The volumes per atom of 8 crystals that contain copper were calculated with SevenNet at the SevenNet-l3i5 level and are collected in the table. The mean atomic mass follows from the formula alone and needs no calculation.

| crystal | structure | volume per atom (Å³) | mean atomic mass (u) |
|---|---|---|---|
| Li2CuO2 | Immm | 10.1 | 22 |
| NiCu5 | C2/m | 11.6 | 63 |
| Cu4SO | P-43m | 16.2 | 50 |
| CuAuSn | I4/mmm | 18.9 | 126 |
| Ni2CuAuSn4 | P2/m | 19.4 | 107 |
| Cu2SnS3 | Cc | 20.5 | 57 |
| CuAu5Sn6 | P-3m1 | 23.1 | 147 |
| Cu2HgSnTe4 | Fmm2 | 31.2 | 120 |

At the top end, Cu2HgSnTe4 reaches a volume per atom of 31.2 Å³, and at the bottom end Li2CuO2 has 10.1 Å³. In most cases a crystal with a larger volume per atom also has a higher mean atomic mass. One exception is Cu2SnS3, whose volume per atom of 20.5 Å³ is larger than the 18.9 Å³ of CuAuSn, whilst its mean atomic mass, 57 u, is lower than 126 u. The mean volume per atom is 22.6 Å³ for the 5 crystals that contain tin and 12.6 Å³ for the others.